Minimum direct gap, ionisation energy and electron affinity computed for films that contain barium

For 10 films that contain barium, the minimum direct gap, ionisation energy and electron affinity were calculated at the PBE0@PBE level using GPAW. The results are collected in the following table. The crystal structures were relaxed beforehand with PBE.

<table>
<tr><th>crystal</th><th>crystal structure</th><th>film</th><th>minimum direct gap (eV)</th><th>ionisation energy (eV)</th><th>electron affinity (eV)</th></tr>
<tr><td>BaHgO2(11-20)</td><td>R-3m</td><td>4.2 Å</td><td>5.040</td><td>6.327</td><td>1.5</td></tr>
<tr><td>BaCl2(111)</td><td>fluorite</td><td>12.8 Å</td><td>7.466</td><td>8.507</td><td>1.2</td></tr>
<tr><td>BaSb2O6(11-20)</td><td>P-31m</td><td>10.8 Å</td><td>4.629</td><td>8.749</td><td>4.1</td></tr>
<tr><td>BaLaGaO4(100)</td><td>I4mm</td><td>7.9 Å</td><td>4.300</td><td>5.963</td><td>1.7</td></tr>
<tr><td>Ba4In2Te2S5(100)</td><td>P4/mbm</td><td>8.5 Å</td><td>3.701</td><td>5.898</td><td>2.2</td></tr>
<tr><td>BaBrCl(100)</td><td>P4/nmm</td><td>4.9 Å</td><td>7.238</td><td>8.689</td><td>1.6</td></tr>
<tr><td>BaMg2P2(11-20)</td><td>P-3m1</td><td>8.8 Å</td><td>2.851</td><td>4.864</td><td>2.0</td></tr>
<tr><td>BaSeS(010)</td><td>Cc</td><td>9.9 Å</td><td>2.952</td><td>5.386</td><td>2.4</td></tr>
<tr><td>BaSrS2(001)</td><td>–</td><td>12 Å, Ba at the surface</td><td>3.919</td><td>4.866</td><td>0.9</td></tr>
<tr><td>BaGa2As2(010)</td><td>P2_1/c</td><td>5.1 Å</td><td>2.175</td><td>4.071</td><td>2.1</td></tr>
</table>

The largest minimum direct gap in the table belongs to BaCl2(111), with 7.466 eV. The smallest belongs to BaGa2As2(010), with 2.175 eV. Crystals with a larger minimum direct gap tend to have a higher ionisation energy as well. The trend does not hold for every pair. BaCl2(111) has the larger minimum direct gap (7.466 eV against 4.629 eV), yet its ionisation energy is lower than that of BaSb2O6(11-20) (8.507 eV against 8.749 eV).